The maximum shift of a host atom and outward shift of the neighbours of strontium vacancies in crystals that contain oxygen

The 17 strontium vacancies in crystals that contain oxygen in the table below are compared by their maximum shift of a host atom and outward shift of the neighbours. Every entry is a calculated value, obtained with PET-OMat-S as implemented in UPET 0.3.1.

| crystal | crystal structure | defect | max. shift of a host atom (Å) | mean outward shift of neighbours (Å) |
|---|---|---|---|---|
| Sr2VCrO6 | Fm-3m | Sr vacancy, cell of 39 atoms | 0.190 | 0.046 |
| Sr2Fe2Se2OF2 | I4/mmm | Sr vacancy, cell of 35 atoms | 0.241 | 0.237 |
| SrCrO3 | cubic perovskite | Sr vacancy, cell of 39 atoms | 0.119 | 0.059 |
| Ba3Sr3GaBiO2 | P-4m2 | Sr vacancy (12-fold site), cell of 29 atoms | 0.658 | 0.292 |
| BaSr2Hf3O9 | P4/mmm | Sr vacancy, cell of 29 atoms | 0.143 | 0.084 |
| SrWO4 | I4_1/a | Sr vacancy, cell of 23 atoms | 0.616 | 0.226 |
| SrPd3O4 | Pm-3n | Sr vacancy, cell of 31 atoms | 0.058 | 0.033 |
| Sr3NbAl2O9 | P-3m1 | Sr vacancy (site 2 of 2), cell of 44 atoms | 0.098 | 0.060 |
| Sr3P2O8 | R-3m | Sr vacancy (10-fold site), cell of 51 atoms | 0.424 | 0.107 |
| Sr2NiMoO6 | I4/m | Sr vacancy, cell of 39 atoms | 0.146 | 0.070 |
| Sr2TiO4 | Fmmm | Sr vacancy, −2% biaxial strain in the (110) plane, cell of 34 atoms | 0.242 | 0.123 |
| SrHfFe2O6 | R3 | Sr vacancy, cell of 39 atoms | 0.134 | 0.080 |
| Sr2TaInO6 | C2/m | Sr vacancy, cell of 29 atoms | 0.314 | 0.280 |
| Sr5CdO6 | Pmmm | Sr vacancy (site 3 of 3), cell of 23 atoms | 0.198 | 0.189 |
| Sr2GaSbO6 | P4/mbm | Sr vacancy, cell of 39 atoms | 0.160 | 0.118 |
| Sr4AlMoO8 | Cmmm | Sr vacancy (site 1 of 2), cell of 27 atoms | 0.210 | 0.089 |
| SrTiO3 | R3m | Sr vacancy, cell of 34 atoms | 0.096 | 0.075 |

A larger outward shift of the neighbours usually goes along with a larger maximum shift of a host atom, although the pattern is not strict. The trend fails for the Sr vacancy in SrHfFe2O6 against the Sr vacancy in Sr2VCrO6: the Sr vacancy in SrHfFe2O6 leads in outward shift of the neighbours (0.080 Å against 0.046 Å), but its maximum shift of a host atom is smaller (0.134 Å against 0.190 Å).